## Gap between filled and empty levels and defect formation energy: values for oxygen vacancies

Listed here are 19 oxygen vacancies with their gap between filled and empty levels and defect formation energy. The values were calculated with PBEsol, using VASP 6.6.1.

```
crystal	crystal structure	defect	gap between filled and empty levels (eV)	defect formation energy (eV)
K4IrO4	I4/m	O vacancy, cell of 35 atoms	0.0	3.65
WMoO6	P4mm	O vacancy (next to 1 Mo), cell of 31 atoms	0.0	2.89
YTaO4	I-4m2	O vacancy (next to 2 Ta), cell of 29 atoms	0.0	6.34
TiCoCuO4	Imma	O vacancy (next to 2 Co, 1 Cu and 1 Ti), cell of 27 atoms	0.2	3.72
ZrHf2TiO8	Pm	O vacancy (next to 1 Hf, 3 O and 2 Ti), cell of 23 atoms	0.4	4.99
Mg4HfTiO8	P222_1	O vacancy (site 2 of 4), cell of 27 atoms	0.7	6.46
ZnCr2O4	spinel	O vacancy, cell of 27 atoms	0.7	4.85
SnO2	I4/m	O vacancy (site 2 of 2), cell of 35 atoms	0.9	3.85
Hf2TiSnO8	Immm	O vacancy (next to 2 Hf and 1 Sn), cell of 23 atoms	1.0	4.71
BaSnO3	P4/mmm	O vacancy (site 1 of 2), −3% biaxial strain in the (001) plane, cell of 29 atoms	1.0	3.83
CsAlMo2O8	P-3m1	O vacancy (4-fold site), cell of 35 atoms	1.2	4.84
YTaSi2O8	I-4	O vacancy (site 1 of 2), cell of 23 atoms	1.3	5.63
Al2CO	P-6m2	O vacancy, cell of 31 atoms	1.4	5.56
MgZn4O5	Cm	O vacancy (site 3 of 5), cell of 29 atoms	2.1	3.81
Ti3GeO8	Pm	O vacancy (site 4 of 8), cell of 23 atoms	2.1	3.95
Na2CdSiO4	C222_1	O vacancy (site 2 of 2), cell of 31 atoms	2.3	4.38
GeO2	P3_221	O vacancy, cell of 26 atoms	3.4	3.19
LuScSi2O7	C2	O vacancy (site 3 of 4), cell of 32 atoms	3.9	5.56
P2O5	Fdd2	O vacancy (site 3 of 3), cell of 41 atoms	4.1	1.56
```

- Within this set, knowing the gap between filled and empty levels of a crystal says little about its defect formation energy.
- The defect formation energy is highest for the O vacancy in Mg4HfTiO8 and lowest for the O vacancy in P2O5, the two values being 6.46 eV and 1.56 eV.
- Splitting the table gives a mean defect formation energy of 5.39 eV for the 3 crystals that contain hafnium and of 4.23 eV for all others.